# Calculated mean nearest-neighbour distance, surface energy and work function of films that contain strontium

All values of mean nearest-neighbour distance, surface energy and work function in the table refer to 10 films that contain strontium and were computed with GPAW at the PBEsol level.

```json
[
  {"crystal": "Ba3Sr(110)", "crystal structure": "Fm-3m", "film": "3.4 Å", "mean nearest-neighbour distance (Å)": 4.1794, "surface energy (J/m²)": 0.418, "work function (eV)": 2.4},
  {"crystal": "SrSi2(001)", "crystal structure": "P4_132", "film": "8.1 Å", "mean nearest-neighbour distance (Å)": 2.6269, "surface energy (J/m²)": 0.961, "work function (eV)": 3.6},
  {"crystal": "SrGa4(100)", "crystal structure": "I4/mmm", "film": "6.6 Å", "mean nearest-neighbour distance (Å)": 2.7729, "surface energy (J/m²)": 0.808, "work function (eV)": 4.0},
  {"crystal": "SrAl2Ga2(010)", "crystal structure": "Imm2", "film": "6.7 Å", "mean nearest-neighbour distance (Å)": 2.7622, "surface energy (J/m²)": 0.876, "work function (eV)": 3.9},
  {"crystal": "SrZrPI(11-20)", "crystal structure": "R3m", "film": "6.1 Å", "mean nearest-neighbour distance (Å)": 2.7448, "surface energy (J/m²)": 0.677, "work function (eV)": 2.6},
  {"crystal": "SrGe2(11-20)", "crystal structure": "CdI2 type", "film": "6.2 Å", "mean nearest-neighbour distance (Å)": 2.8055, "surface energy (J/m²)": 0.712, "work function (eV)": 3.7},
  {"crystal": "SrBi3(111)", "crystal structure": "Cu3Au type", "film": "14.4 Å", "mean nearest-neighbour distance (Å)": 3.4375, "surface energy (J/m²)": 0.463, "work function (eV)": 3.7},
  {"crystal": "SrPd2P2(100)", "crystal structure": "I4/mmm", "film": "6.3 Å", "mean nearest-neighbour distance (Å)": 2.4783, "surface energy (J/m²)": 1.018, "work function (eV)": 3.8},
  {"crystal": "Sr2Ge(010)", "crystal structure": "Pnma", "film": "5.1 Å", "mean nearest-neighbour distance (Å)": 3.0511, "surface energy (J/m²)": 0.469, "work function (eV)": 2.2},
  {"crystal": "SrScSi4(100)", "crystal structure": "I-4m2", "film": "4.2 Å", "mean nearest-neighbour distance (Å)": 2.5305, "surface energy (J/m²)": 0.846, "work function (eV)": 3.7}
]
```

The surface energy tends to decrease as the mean nearest-neighbour distance increases, so that crystals whose mean nearest-neighbour distance is larger mostly show a lower surface energy. This trend does not hold for every pair, however. Of SrGa4(100) and SrZrPI(11-20), SrGa4(100) has the larger mean nearest-neighbour distance (2.7729 Å against 2.7448 Å), yet its surface energy (0.808 J/m²) is higher than that of SrZrPI(11-20) (0.677 J/m²).